This table gives calculated values of band gap and formation energy for 10 crystals that contain selenium. The calculations were done with PBEsol in GPAW 26.7.0. The mean atomic mass is fixed by the formula alone, so it does not depend on the calculations.

| crystal | structure | band gap (eV) | formation energy (eV/atom) | mean atomic mass (u) |
|---|---|---|---|---|
| Zn2SeS | R3m | 1.431 | −0.74 | 60.4 |
| Zn6Te2SeS3 | Pmm2 | 1.088 | −0.61 | 68.6 |
| Si3SnSe8 | P-4 | 1.589 | −0.37 | 69.6 |
| Zn3CdSe4 | Amm2 | 1.020 | −0.58 | 78.1 |
| Zr3TiSe8 | Pmm2 | 0.233 | −1.15 | 79.4 |
| MgHgSe10 | C2/m | 0.000 | −0.08 | 84.6 |
| Zn3Te2Se | I4/mmm | 0.000 | −0.22 | 88.4 |
| Ge3SnTe2Se2 | Cm | 0.316 | −0.21 | 93.7 |
| Au3AsSe4 | I-42m | 0.000 | 0.09 | 122.7 |
| AgBiTeSe | R3m | 0.513 | −0.07 | 130.9 |

Broadly speaking, where the band gap is larger, the mean atomic mass is lower. Compared with MgHgSe10, AgBiTeSe has the larger band gap (0.513 eV against 0.000 eV), yet its mean atomic mass of 130.9 u is higher than the 84.6 u of MgHgSe10.